Consider the following 15 crystals that contain tantalum. Their elastic constant C44 and Young's modulus were calculated using UPET at the PET-OMAD-S level, and the results are given in the table. The mean atomic mass column is obtained from the formula alone, not from the computed results.

| crystal | mean atomic mass (u) | C44 (GPa) | Young's modulus (GPa) |
|---|---|---|---|
| Ta2WMo2C5 (P3m1) | 79.8 | 173.83 | 465.19 |
| HfTa3C4 (P4/mmm) | 96.2 | 116.17 | 408.72 |
| Ta3NbC4 (I4/mmm) | 85.5 | 103.66 | 383.22 |
| TaMoN (I-4m2) | 97.0 | 115.34 | 362.37 |
| TaSi7C8 (P3m1) | 29.6 | 75.53 | 312.75 |
| TaW6Mo (R-3m) | 172.5 | 107.74 | 288.67 |
| TaP (I4_1md) | 106.0 | 106.38 | 276.29 |
| Ta3Si5C8 (P-4) | 48.7 | 96.37 | 220.54 |
| TaSiC2 (I-42d) | 58.3 | 82.39 | 188.35 |
| TiTaAl2 (I4/mmm) | 70.7 | 122.23 | 181.67 |
| Ta3SiB2 (P-3m1) | 98.8 | 82.52 | 170.95 |
| TaGaC2 (P6_3mc) | 68.7 | 42.80 | 159.36 |
| TaW2Mo3N6 (P3m1) | 76.7 | 42.87 | 144.46 |
| TaNb2P3 (I4/mmm) | 76.6 | 14.77 | 134.91 |
| ZrTaCu2 (P-6m2) | 99.8 | 46.96 | 48.44 |

Of all the crystals listed, Ta2WMo2C5 has the highest Young's modulus (465.19 GPa) and ZrTaCu2 the lowest (48.44 GPa). The elastic constant C44 and the Young's modulus broadly rise together: the crystals with a higher elastic constant C44 are, for the most part, those with a higher Young's modulus.

Compare TiTaAl2 with Ta3NbC4. The elastic constant C44 of TiTaAl2 is higher (122.23 GPa against 103.66 GPa), while its Young's modulus is lower (181.67 GPa against 383.22 GPa). Splitting the table, the mean Young's modulus is 305.45 GPa for the 7 crystals that contain carbon and 200.97 GPa for the remaining ones.